### Table of density and bulk modulus for crystals of two elements

For 15 crystals of two elements, the table gives density and bulk modulus as calculated with revPBE in SIESTA.

| crystal | density (g/cm³) | bulk modulus (GPa) |
|---|---|---|
| CuPt3 (Cu3Au type) | 17.9 | 203.1 |
| InPt3 (Cu3Au type) | 17.1 | 185.8 |
| HfC (rock salt) | 12.4 | 237.6 |
| TaC (zinc blende) | 11.3 | 220.9 |
| MoSb (CsCl type) | 9.5 | 153.0 |
| NbC (rock salt) | 7.6 | 298.4 |
| InSn3 (I4/mmm) | 6.7 | 36.5 |
| AlNi (CsCl type) | 5.8 | 148.1 |
| YZn (CsCl type) | 5.5 | 66.0 |
| Ge3C (P-4m2) | 5.2 | 81.3 |
| InAs (zinc blende) | 5.1 | 47.2 |
| AlSb (wurtzite) | 4.0 | 47.8 |
| BaSr (CsCl type) | 3.3 | 18.9 |
| BaSr3 (Fm-3m) | 3.0 | 18.8 |
| CaMg2 (P6_3/mmc) | 1.7 | 29.0 |

The density ranges from 1.7 g/cm³ for CaMg2 to 17.9 g/cm³ for CuPt3. Density and bulk modulus tend to rise together, with a higher density mostly paired with a higher bulk modulus. One exception is InPt3. Its density is higher than that of NbC, 17.1 g/cm³ against 7.6 g/cm³, but its bulk modulus is lower, 185.8 GPa against 298.4 GPa.